The table below covers 13 films with (110) faces. For each one it gives the mean nearest-neighbour distance and work function as I computed them with PBE in CP2K.

```
crystal        crystal structure                     film  mean nearest-neighbour distance (Å)  work function (eV)
Li(110)                        –  11 Å, Li at the surface                               3.0208               3.039
TiN(110)               rock salt                    6.0 Å                               2.0133               3.290
Ti2CN(110)                P4/mmm                   10.6 Å                               2.0772               3.468
NbSbO2(110)                    –   8 Å, Sb at the surface                               2.0512               3.567
LiPb(110)              CsCl type                    7.6 Å                               3.0976               3.955
NbP(110)                  I4_1md                    8.2 Å                               2.4878               4.064
WGe2(110)                 I4/mmm                   11.7 Å                               2.6074               4.315
InP(110)                       –  10 Å, In at the surface                               2.7023               4.707
AlCo(110)                      –   8 Å, Al at the surface                               2.4246               4.797
WMo(110)                       –    9 Å, W at the surface                               2.6978               4.890
AlNi2Si(110)                   –   8 Å, Si at the surface                               2.4516               4.909
Al2In3P5(110)                  –  10 Å, Al at the surface                               2.5780               4.995
HfO2(110)               P4_2/mnm                    3.5 Å                               2.0341               5.832
```

The mean nearest-neighbour distance tells you little about the work function in this table. I don't see a consistent pattern. The 3 crystals that contain aluminium have a mean work function of 4.900 eV, the others one of 4.113 eV. TiN(110) and HfO2(110) are a good example that a similar mean nearest-neighbour distance doesn't mean a similar work function. The mean nearest-neighbour distance values are 2.0133 Å and 2.0341 Å, the work function values 3.290 eV and 5.832 eV. HfO2(110) has the largest work function in the table at 5.832 eV, and Li(110) has the smallest work function at 3.039 eV.